## Computed band gaps of crystals that contain oxygen

The table covers 14 crystals that contain oxygen. Their band gaps were not measured but calculated, using mBJ as implemented in VASP 6.6.1. Before these calculations, all structures were relaxed with PBEsol. No calculation was needed for the mean atomic mass, which followed from the formula.

```json
[
  {"crystal": "Cu3AgO2", "structure": "R-3m", "band gap (eV)": 1.022, "mean atomic mass (u)": 55.1},
  {"crystal": "ZnSnO3", "structure": "R3m", "band gap (eV)": 1.034, "mean atomic mass (u)": 46.4},
  {"crystal": "CaAu2O4", "structure": "I4_1/a", "band gap (eV)": 2.494, "mean atomic mass (u)": 71.1},
  {"crystal": "SrAu2O4", "structure": "I4_1/a", "band gap (eV)": 2.580, "mean atomic mass (u)": 77.9},
  {"crystal": "SbO2", "structure": "C2/c", "band gap (eV)": 2.987, "mean atomic mass (u)": 51.3},
  {"crystal": "YV2BiO8", "structure": "I-4m2", "band gap (eV)": 3.291, "mean atomic mass (u)": 44.0},
  {"crystal": "Ga2SnO4", "structure": "Ama2", "band gap (eV)": 4.039, "mean atomic mass (u)": 46.0},
  {"crystal": "ZnSe2O5", "structure": "C2/c", "band gap (eV)": 4.101, "mean atomic mass (u)": 37.9},
  {"crystal": "ScNbO4", "structure": "I4_1/a", "band gap (eV)": 4.142, "mean atomic mass (u)": 33.6},
  {"crystal": "Y5ScTa2O14", "structure": "C2/m", "band gap (eV)": 4.523, "mean atomic mass (u)": 48.9},
  {"crystal": "Sc2O3", "structure": "P-3m1", "band gap (eV)": 4.626, "mean atomic mass (u)": 27.6},
  {"crystal": "Sc3Zn2AlO8", "structure": "R-3m", "band gap (eV)": 5.226, "mean atomic mass (u)": 30.0},
  {"crystal": "YScTa2O8", "structure": "P2", "band gap (eV)": 5.333, "mean atomic mass (u)": 52.0},
  {"crystal": "NaHO", "structure": "P2_1/m", "band gap (eV)": 6.917, "mean atomic mass (u)": 13.3}
]
```

Where the band gap was larger, the mean atomic mass was mostly lower. An example that did not follow was YScTa2O8 against YV2BiO8. The band gap was 5.333 eV for YScTa2O8 and 3.291 eV for YV2BiO8, yet the mean atomic mass of YScTa2O8 (52.0 u) was higher than that of YV2BiO8 (44.0 u).